Point defects in crystals that contain cadmium: change in volume per atom, distance to the site's neighbours and density of states near the Fermi level

For 14 point defects in crystals that contain cadmium, the table gives change in volume per atom, distance to the site's neighbours and density of states near the Fermi level. The values come from r2SCAN calculations run in VASP 6.6.1.

```
crystal     crystal structure                      defect  change in volume (%)  mean distance to neighbours (Å)  DOS within 0.4 eV of the Fermi level (states/eV per atom)
CaCd3O4                P4/mmm                    16.7% Sb                  4.75                            2.381                                                       0.11
Nb2Cd3P4                P-43m  Al-doped, cell of 36 atoms                 -1.11                            2.388                                                       0.54
CdO                 rock salt                    6.25% As                  4.38                            2.570                                                       0.23
LiLaCdP2                 Pmmm                      25% Ga                 -1.13                            2.746                                                       0.26
CdPt3              Cu3Au type  As-doped, cell of 32 atoms                 -0.46                            2.807                                                       0.75
CdAg                CsCl type                    6.25% Li                 -0.48                            2.888                                                       0.25
Mg4CdAg5               P4/mmm                    6.25% In                  0.37                            2.905                                                       0.24
Cd4TeSe3               P4/mmm  Bi-doped, cell of 32 atoms                  0.40                            2.966                                                       0.24
MgCd4Ag5               P4/mmm                      20% Pd                 -1.96                            3.020                                                       0.28
Mg4CdTe4Se               R-3m                      25% Sb                  4.59                            3.106                                                       0.18
SrCd                CsCl type                    6.25% Zr                 -3.03                            3.111                                                       0.70
Cd3SeS2                 P-3m1                      25% Bi                  6.74                            3.151                                                       0.11
BaCd11               I4_1/amd  In-doped, cell of 24 atoms                  0.82                            3.256                                                       0.31
Na5Cd2As3              I4/mmm                      10% Ba                  7.93                            3.390                                                       0.16
```

Crystals with a higher density of states near the Fermi level mostly have a smaller change in volume per atom. As-doped CdPt3 and MgCd4Ag5 with 20% Pd go against this: As-doped CdPt3 has the higher density of states near the Fermi level of the two (0.75 states/eV per atom against 0.28 states/eV per atom), yet its change in volume per atom is larger, -0.46 % against -1.96 %.